Data memo: Young's modulus, transverse speed of sound, linear thermal expansion coefficient at 300 K and Grüneisen parameter of crystals of three elements

Calculations with PET-OMAD-S in UPET 0.3.1 gave the Young's modulus, transverse speed of sound, linear thermal expansion coefficient at 300 K and Grüneisen parameter shown below for 13 crystals of three elements.

```
crystal,structure,Young's modulus (GPa),transverse speed of sound (km/s),linear thermal expansion at 300 K (×10⁻⁶/K),Grüneisen parameter at 300 K
Al2RhIr,P4/mmm,275.1,3.131,8.82,1.982
In2Si2O7,C2/m,162.6,3.505,2.53,0.496
GaCuO2,P6_3/mmc,149.4,2.970,7.17,1.112
Ga3InAs4,P-4m2,81.1,2.430,5.87,0.654
Zn4TeSe3,P-43m,69.9,2.216,7.76,0.817
Li2InRh,F-43m,68.7,1.994,14.52,1.403
TiNbH4,P4/mmm,64.7,2.027,8.37,1.795
La2PSe,P4/mmm,60.5,1.943,15.56,2.148
MgZn3Te4,P-43m,51.5,1.951,6.65,0.661
BaLiAs,P-6m2,51.5,2.108,21.23,1.529
Cu4I3Cl,P-43m,43.8,1.681,17.72,1.626
Cd4SeS3,P-43m,42.7,1.748,3.85,0.441
NaLi3S2,Pn-3m,40.3,2.998,22.69,1.227
```

The linear thermal expansion coefficient at 300 K ranges from 2.53 ×10⁻⁶/K for In2Si2O7 to 22.69 ×10⁻⁶/K for NaLi3S2. Sorting by Grüneisen parameter shows a tendency: a larger Grüneisen parameter is usually paired with a larger linear thermal expansion coefficient at 300 K. Al2RhIr departs from the tendency relative to NaLi3S2: a larger Grüneisen parameter (1.982 against 1.227) with a smaller linear thermal expansion coefficient at 300 K (8.82 ×10⁻⁶/K against 22.69 ×10⁻⁶/K).